## Results for crystals of three elements: Fermi velocity and net spin moment per atom

This table collects the Fermi velocity and net spin moment per atom of 14 crystals of three elements. Each value was calculated in FLEUR MaX-R8.1 with LDA. The crystal structures used in these calculations had previously been relaxed with PBE.

```
crystal  structure  mean Fermi velocity (×10⁵ m/s)  net moment per atom (μB)
MnCuTe2       R-3m                            5.36                       1.0
Al2CoPt     P4/mmm                            4.47                       0.1
Co2AgRh       P3m1                            3.49                       1.0
RuBC         P-6m2                            3.42                       0.0
Mn2NiAg     P4/mmm                            3.22                       2.0
AlCoAg        P3m1                            3.06                       0.3
CoCuPd        P3m1                            3.04                       0.6
CaCoO2      P4/mmm                            2.79                       0.5
Zn2FeSi    Heusler                            2.60                       0.4
AlCoCu2     P4/mmm                            2.55                       0.3
VRuN2       P4/mmm                            2.51                       0.0
Co2CuRu         Cm                            2.16                       0.7
VGe2B          R3m                            2.01                       0.6
NaVS2        P-3m1                            0.85                       0.5
```

The net spin moment per atom and the Fermi velocity show no clear relation in this table. The mean net spin moment per atom is 1.1 μB among the 3 crystals that contain silver and 0.4 μB among the others.